Here we look at 6 crystals that contain oxygen. Their maximum atomic spin moments were calculated with PBEsol, using PySCF, and are collected in the table. The atomic positions and cell shapes come from an earlier relaxation with r2SCAN. Unlike the other columns, the mean atomic mass comes straight from the formula and not from the calculations.

| crystal | mean atomic mass (u) | max. spin moment of an atom (μB) |
|---|---|---|
| Sr2NbFeO6 (P4/mmm) | 42 | 3.60 |
| LaFeO3 (cubic perovskite) | 49 | 3.12 |
| LiLa2FeO6 (R-3) | 44 | 2.44 |
| Ba2NbRuO6 (P4/mmm) | 56 | 0.67 |
| Ba2NbRuO6 (Fm-3m) | 56 | 0.00 |
| ZrRuPb2O6 (Fm-3m) | 70 | 0.00 |

Of the crystals in the table, 3 contain ruthenium. Their mean maximum atomic spin moment is 0.22 μB, compared with 3.05 μB for all the others. Here the mean atomic mass and the maximum atomic spin moment tend to move in opposite directions. A case that runs against it is LaFeO3, whose mean atomic mass of 49 u exceeds the 44 u of LiLa2FeO6, while its maximum atomic spin moment of 3.12 μB is larger than the value for LiLa2FeO6, 2.44 μB.